Each row of the table is one of 11 crystals of space group Pmm2 that contain oxygen. The columns hold band gap, density and lattice parameter a. These were obtained from calculations with SCAN in VASP.

| crystal | band gap (eV) | density (g/cm³) | a (Å) |
|---|---|---|---|
| ZrHf2NbO8 | 0.000 | 8.508 | 3.5590 |
| HfPbBi2O6 | 1.061 | 8.809 | 3.7212 |
| Ba2ScTaO6 | 1.898 | 7.053 | 4.0933 |
| Sr2ScTaO6 | 2.118 | 6.194 | 4.0310 |
| KNaNb2O6 | 2.356 | 4.409 | 3.9670 |
| BaSrTi2O6 | 2.426 | 5.572 | 3.9352 |
| ZrTiPb2O6 | 2.729 | 7.855 | 4.0213 |
| Mg2ScTaO6 | 2.936 | 4.562 | 3.7201 |
| Ca2ScTaO6 | 3.374 | 5.090 | 3.9658 |
| KScZr2O6 | 3.453 | 4.265 | 4.0547 |
| KLuZr2O6 | 4.158 | 5.620 | 3.5946 |

Knowing the lattice parameter a of a crystal in this table says little about its density. The mean lattice parameter a is 3.9730 Å for the 5 crystals that contain scandium and 3.7997 Å for all others. Of all crystals in the table, Ba2ScTaO6 has the largest lattice parameter a, with 4.0933 Å. ZrHf2NbO8 has the smallest, with 3.5590 Å.